Comparing band gap and ionisation energy among films that contain chlorine

In this example we consider 14 films that contain chlorine. For each of them the band gap and ionisation energy were calculated at the r2SCAN level using GPAW 26.7.0, and the results are collected in the following table. These calculations start from crystal structures that had been relaxed with PBEsol.

| crystal | crystal structure | film | band gap (eV) | ionisation energy (eV) |
|---|---|---|---|---|
| LiCl(110) | – | 7 Å, Li at the surface | 5.94 | 7.118 |
| CsCl(110) | CsCl type | 23.0 Å | 5.29 | 5.715 |
| Na3YCl6(11-20) | R-3 | 14.1 Å | 5.15 | 7.345 |
| Cs2HfCl6(111) | Fm-3m | 11.9 Å | 4.75 | 7.182 |
| InAuCl2(001) | – | 9 Å, Au at the surface | 3.02 | 6.574 |
| LiAgCl2(110) | – | 7 Å, Ag at the surface | 2.46 | 6.176 |
| Cd2AsCl(11-20) | R3m | 4.4 Å | 2.21 | 5.757 |
| InCl(001) | – | 9 Å, In at the surface | 1.92 | 5.239 |
| Ga2AsCl(100) | Pmn2_1 | 4.0 Å | 1.49 | 5.458 |
| AgCl(001) | rock salt | 13.6 Å | 1.48 | 5.470 |
| RbBa2PCl2(11-20) | P-6m2 | 8.9 Å | 1.26 | 2.729 |
| Cs2Ga2Br3Cl3(110) | Fmm2 | 15.0 Å | 1.21 | 5.680 |
| Cu2BrCl(010) | Pmc2_1 | 19.9 Å | 1.17 | 5.166 |
| Si4Cl(111) | – | 13 Å, H-capped, Cl at the surface | 1.06 | 5.885 |

There is a general tendency for the band gap to be larger where the ionisation energy is higher. Not every crystal fits this picture. For Si4Cl(111) the ionisation energy is 5.885 eV, which is higher than the 5.239 eV of InCl(001), but for InCl(001) the band gap is 1.92 eV, and that of Si4Cl(111), 1.06 eV, is smaller.

The crystals CsCl(110) and Cd2AsCl(11-20) agree closely in ionisation energy (5.715 eV against 5.757 eV) but differ markedly in band gap (5.29 eV against 2.21 eV). Of the crystals in the table, Na3YCl6(11-20) has the highest ionisation energy, 7.345 eV, and RbBa2PCl2(11-20) has the lowest, 2.729 eV.